**Results: maximum zone-centre phonon frequency without LO shift and mean nearest-neighbour distance of crystals that contain oxygen**

The table below lists the maximum zone-centre phonon frequency without LO shift and mean nearest-neighbour distance of 17 crystals that contain oxygen, as calculated with MACE-MPA-0 in MACE.

| crystal | structure | max. phonon at Γ, no LO shift (cm⁻¹) | mean nearest-neighbour distance (Å) |
|---|---|---|---|
| Ca2Cd2SO3 | P4/mmm | 471.3 | 2.342 |
| NaCa4AsO3 | P-6m2 | 484.4 | 2.375 |
| BaTiPbO4 | I4mm | 509.6 | 2.167 |
| LuScO3 | P3m1 | 519.1 | 2.156 |
| Mg4ZnO5 | C2/m | 545.9 | 2.125 |
| LuScO3 | P-3m1 | 582.8 | 2.171 |
| Ba2CdHgO4 | P4/mmm | 595.3 | 2.263 |
| Zr2FeCuO6 | R3 | 599.4 | 2.070 |
| Ba3HfNb2O9 | P4/mmm | 645.5 | 2.249 |
| CaMgCuO3 | Imm2 | 668.4 | 2.003 |
| AuSn2PO6 | Pmm2 | 696.1 | 1.986 |
| Mg2CrO4 | I4/mmm | 730.5 | 1.904 |
| BaHfAl2O6 | R32 | 738.7 | 2.016 |
| VAlNi2O6 | R3 | 748.3 | 1.886 |
| Zr2TiSiO8 | Cmm2 | 787.2 | 1.911 |
| LuScAl2O6 | I-42m | 835.1 | 1.937 |
| W2SiGeO8 | P3m1 | 1050.1 | 1.746 |

In general, the mean nearest-neighbour distance is smaller where the maximum zone-centre phonon frequency without LO shift is higher. Compare Ba3HfNb2O9 and Mg4ZnO5: the maximum zone-centre phonon frequency without LO shift is higher for Ba3HfNb2O9 (645.5 cm⁻¹ against 545.9 cm⁻¹), whereas the mean nearest-neighbour distance of Ba3HfNb2O9 is larger (2.249 Å against 2.125 Å). This does not follow the tendency. Averaged over the 3 crystals that contain calcium, the maximum zone-centre phonon frequency without LO shift is 541.4 cm⁻¹. For the remaining crystals the mean is 684.5 cm⁻¹. The lowest maximum zone-centre phonon frequency without LO shift was calculated for Ca2Cd2SO3, 471.3 cm⁻¹, whereas W2SiGeO8 reaches the highest maximum zone-centre phonon frequency without LO shift in the set, 1050.1 cm⁻¹.